The table below lists the electron affinity and ionisation energy of 9 films with (11-20) faces that contain carbon, all calculated with PBEsol in VASP.

```
crystal        crystal structure                    film  electron affinity (eV)  ionisation energy (eV)
Y2H2C(11-20)               P-3m1                   7.3 Å                   2.370                    2.43
Ga2CO(11-20)                 R3m                   6.6 Å                   5.084                    5.20
Sc3C2F(11-20)              P-3m1                   5.0 Å                   3.205                    3.45
Si2GeC(11-20)               P3m1                   8.5 Å                   4.483                    4.54
TiSiC2(11-20)             P6_3mc                   8.1 Å                   3.719                    4.33
SiC3(11-20)                  R3m                   5.6 Å                   4.669                    5.12
SnC(11-20)              wurtzite         8.9 Å, H-capped                   2.447                    4.62
TaPC2(11-20)                 R3m                   6.1 Å                   3.873                    3.98
K2PtC2(11-20)                  –  10 Å, K at the surface                   1.746                    2.34
```

Of all the crystals in the table, Ga2CO(11-20) has the highest ionisation energy, at 5.20 eV, and K2PtC2(11-20) has the lowest, at 2.34 eV. The ionisation energy and the electron affinity are broadly linked, in that crystals with a higher ionisation energy mostly show a larger electron affinity. Compare SnC(11-20) and TaPC2(11-20): the ionisation energy is higher for SnC(11-20) (4.62 eV, against 3.98 eV), while the electron affinity is smaller (2.447 eV, against 3.873 eV).